### Maximum atomic spin moment and volume per atom of crystals that contain tin

Using VASP at the PBE level, we obtain the maximum atomic spin moment and volume per atom for 16 crystals that contain tin. The table below summarizes them. We derive the mean atomic mass from the formula alone, not from the calculations.

```
crystal,max. spin moment of an atom (μB),mean atomic mass (u),volume per atom (Å³)
Cr3SnN (Pm-3m),1.47,57.74,12.4
CaMnSnO4 (Imma),4.43,39.67,14.1
Mn2CoCuGeSn (P3m1),3.34,70.62,14.4
V12AlSn3 (Pmmm),0.00,62.15,14.9
V4NiSn (P4/mcc),0.22,63.53,15.0
V10Ga3Sn3 (P-62m),0.01,67.17,15.8
V10NiSnSb4 (I422),0.00,73.37,15.9
V4Au2Si5Sn2 (C2/m),0.05,75.04,17.0
CoAg2Sn (Pm),1.48,98.35,17.4
YMn6Sn6 (P6/mmm),2.35,86.98,17.8
Mg2Fe2SnSb (Pnma),2.36,66.80,19.0
Cr7Cd2Sn6 (P2/m),3.09,86.74,20.1
Fe2Hg3Sn2 (Pnma),2.60,135.84,22.9
Sc3Mn2Sn7 (Cmmm),2.35,89.64,23.4
LaMnSn2 (Cmcm),3.15,107.82,25.4
Y2CrSn8 (P4/mmm),2.81,107.23,25.4
```

The mean atomic mass and the volume per atom largely move together: where the mean atomic mass is higher, the volume per atom is usually larger too. Compare V10NiSnSb4 with Mg2Fe2SnSb. The mean atomic mass of V10NiSnSb4 is higher (73.37 u against 66.80 u), while its volume per atom is smaller (15.9 Å³ against 19.0 Å³).